# Films with (10-10) faces compared by density of states near the Fermi level and work function

We report density of states near the Fermi level and work function of 8 films with (10-10) faces, all computed with PBEsol using GPAW 26.7.0.

```
crystal,crystal structure,film,DOS within 0.2 eV of the Fermi level (states/eV per atom),work function (eV)
HfMnGe(10-10),P-62m,22.6 Å,0.92,3.8
MgSc5Al3(10-10),–,"13 Å, Mg at the surface",1.05,4.1
ZnGaAu(10-10),–,"12 Å, Au at the surface",0.37,4.7
Ge3C(10-10),P6_3mc,6.2 Å,0.47,4.6
Ta3Mo3As2N4(10-10),–,"7 Å, As at the surface",0.58,4.9
ZrTaC2(10-10),R-3m,4.6 Å,0.63,4.2
YMg2(10-10),P6_3/mmc,15.6 Å,1.12,3.4
Zn(10-10),–,"11 Å, Zn at the surface",0.28,4.4
```

The work function ranges from 3.4 eV for YMg2(10-10) to 4.9 eV for Ta3Mo3As2N4(10-10). Crystals with a larger work function mostly have a lower density of states near the Fermi level. One departure: Ta3Mo3As2N4(10-10) exceeds Zn(10-10) in work function (4.9 eV against 4.4 eV), while its density of states near the Fermi level of 0.58 states/eV per atom is higher than the 0.28 states/eV per atom of Zn(10-10).